### Films with (110) faces: density of states near the Fermi level and work function

The table lists the density of states near the Fermi level and work function of 9 films with (110) faces, all calculated with PBEsol in VASP.

| crystal | crystal structure | film | DOS within 0.2 eV of the Fermi level (states/eV per atom) | work function (eV) |
|---|---|---|---|---|
| CoPd(110) | Pmmm | 6.4 Å | 1.15 | 5.2 |
| LiPd2Bi(110) | Heusler | 4.6 Å | 0.41 | 3.7 |
| LiPb(110) | CsCl type | 14.9 Å | 0.43 | 3.6 |
| Eu2TeS(110) | P4/mmm | 9.1 Å | 2.40 | 3.0 |
| HfTaB2(110) | P4/mmm | 4.7 Å | 0.55 | 4.9 |
| LaNi2SiGe(110) | I4mm | 8.2 Å | 0.68 | 3.9 |
| Hf(110) | fcc | 18.7 Å | 1.40 | 3.4 |
| NbAs2(110) | I4/mmm | 7.2 Å | 0.58 | 4.5 |
| InNi(110) | CsCl type | 13.2 Å | 0.55 | 4.6 |

The work function ranged from 3.0 eV for Eu2TeS(110) to 5.2 eV for CoPd(110). The work functions did not follow the densities of states near the Fermi level in any clear way.